## Minimum direct gaps for a set of crystals that contain gallium

For 12 crystals that contain gallium, the table gives the minimum direct gaps as obtained from PW91 calculations carried out with GPAW 26.7.0. The crystal structures used here had been relaxed beforehand with PBE. The mean atomic mass is simply obtained from the formula, whereas the other values come from the calculations.

```
crystal           minimum direct gap (eV)  mean atomic mass (u)
ScAl2GaN4 (Cm)                        3.2                  28.1
ScGaO3 (R3c)                          3.6                  32.5
VGaSb4S10 (Cm)                        0.8                  58.0
GaInAsP (Pmn2_1)                      0.3                  72.6
LuYGa2O6 (I-42m)                      3.8                  49.9
Sc2GaN3 (P-3m1)                       2.0                  33.6
ScGaO3 (C2/m)                         3.4                  32.5
GaBO3 (R-3c)                          3.7                  25.7
GaTlSe2 (I222)                        0.6                 108.0
Al3GaO6 (R3)                          4.6                  24.7
LuGaO3 (C2/m)                         2.8                  58.5
AlGa4InN6 (P3m1)                      1.0                  42.1
```

The minimum direct gap ranges from 0.3 eV for GaInAsP to 4.6 eV for Al3GaO6. On the whole, the minimum direct gap is smaller where the mean atomic mass is higher. LuYGa2O6 and ScAl2GaN4 show that the rule can fail. The mean atomic mass is higher for LuYGa2O6 (49.9 u) than for ScAl2GaN4 (28.1 u), whereas the minimum direct gap is larger for LuYGa2O6 (3.8 eV) than for ScAl2GaN4 (3.2 eV).

Calculations of this kind cannot tell us whether all of these crystals can actually be made, and some of them exist only on paper.